Films with (11-20) faces: calculated surface energy and mean nearest-neighbour distance

The table below collects the calculated surface energy and mean nearest-neighbour distance of 13 films with (11-20) faces, obtained with SevenNet-l3i5+D3(BJ) in SevenNet 0.13.0.

```
crystal           crystal structure    film  surface energy (J/m²)  mean nearest-neighbour distance (Å)
ZnGeN2(11-20)                   R3m   8.1 Å                   1.54                                 1.86
AlGa2N3(11-20)                 P3m1   6.3 Å                   2.25                                 1.87
MgGeN2(11-20)                  P3m1   8.0 Å                   1.46                                 1.87
MgZnO2(11-20)                  P3m1   9.8 Å                   1.43                                 1.94
Zn3CdO4(11-20)                 P3m1   6.7 Å                   0.98                                 1.96
ScZnInO4(11-20)                 R3m   3.4 Å                   1.05                                 1.97
AlInCdO4(11-20)                 R3m   6.7 Å                   1.06                                 1.97
ScInCdO4(11-20)                 R3m   6.8 Å                   1.15                                 2.09
LaYO3(11-20)                   P3m1   3.8 Å                   1.14                                 2.19
GaInS3(11-20)                   R3c  12.7 Å                   0.30                                 2.31
Zn4Se3S(11-20)                  R3m   9.8 Å                   0.62                                 2.38
BeCdHgTe3(11-20)               P3m1   6.7 Å                   0.29                                 2.60
Ba2PCl(11-20)                  R-3m   6.9 Å                   0.65                                 3.09
```

- In general, a higher surface energy goes with a smaller mean nearest-neighbour distance, though not in every case.
- Against this tendency, ScInCdO4(11-20) has a higher surface energy than Zn3CdO4(11-20) (1.15 J/m² against 0.98 J/m²) but a larger mean nearest-neighbour distance (2.09 Å against 1.96 Å).
- Another counterexample involves LaYO3(11-20) and ScZnInO4(11-20). The surface energy of LaYO3(11-20) is higher, at 1.14 J/m² against 1.05 J/m² for ScZnInO4(11-20), whereas its mean nearest-neighbour distance, 2.19 Å, is larger than that of ScZnInO4(11-20), 1.97 Å.
- Between ZnGeN2(11-20) and Ba2PCl(11-20) lies the full spread in mean nearest-neighbour distance, from 1.86 Å to 3.09 Å.